Mean nearest-neighbour distance, surface energy, ionisation energy and band gap of films with (010) faces that contain oxygen from calculation

The following table reports calculated mean nearest-neighbour distance, surface energy, ionisation energy and band gap for 14 films with (010) faces that contain oxygen, obtained with PBE in Quantum ESPRESSO.

| crystal | crystal structure | film | mean nearest-neighbour distance (Å) | surface energy (J/m²) | ionisation energy (eV) | band gap (eV) |
|---|---|---|---|---|---|---|
| Cs2CuAgO2(010) | C2/m | 8.9 Å | 2.23 | 0.20 | 2.6 | 0.85 |
| Ba2PdO3(010) | Immm | 8.3 Å | 2.25 | 0.79 | 3.0 | 0.18 |
| LaYO3(010) | P2_1/m | 7.6 Å | 2.22 | 1.00 | 4.3 | 2.90 |
| MgZnO2(010) | C2/m | 4.6 Å | 2.04 | 1.83 | 4.5 | 0.19 |
| MgTiCu2O4(010) | C2/m | 7.6 Å | 1.87 | 0.93 | 4.6 | 0.54 |
| La2ScInO6(010) | P2_1/c | 5.7 Å | 2.12 | 1.02 | 4.9 | 2.65 |
| Si2P2O(010) | Cmc2_1 | 9.5 Å | 1.88 | 0.72 | 5.2 | 1.07 |
| TiTaO4(010) | Cmmm | 3.4 Å | 1.97 | 0.78 | 5.5 | 0.27 |
| ZnCdO2(010) | Cm | 5.1 Å | 1.98 | 0.76 | 5.7 | 1.03 |
| YNbO4(010) | Imm2 | 13.2 Å | 1.94 | 0.70 | 6.6 | 3.77 |
| CaTi2O5(010) | Pmmn | 11.8 Å | 1.88 | 0.63 | 6.7 | 2.89 |
| HfSiO4(010) | Cmmm | 9.8 Å | 1.87 | 1.34 | 6.8 | 1.20 |
| HfTiO4(010) | Pc | 15.0 Å | 1.90 | 1.29 | 7.2 | 2.91 |
| SiGeO4(010) | Cc | 4.4 Å | 1.66 | 0.45 | 8.3 | 4.16 |

For the majority of entries, a crystal whose ionisation energy is higher than that of another has a smaller mean nearest-neighbour distance. This trend is not without exceptions. YNbO4(010) has a higher ionisation energy than MgTiCu2O4(010) (6.6 eV against 4.6 eV), yet its mean nearest-neighbour distance is larger (1.94 Å against 1.87 Å). Among the crystals considered, Ba2PdO3(010) has the largest mean nearest-neighbour distance (2.25 Å), whereas SiGeO4(010) has the smallest mean nearest-neighbour distance (1.66 Å).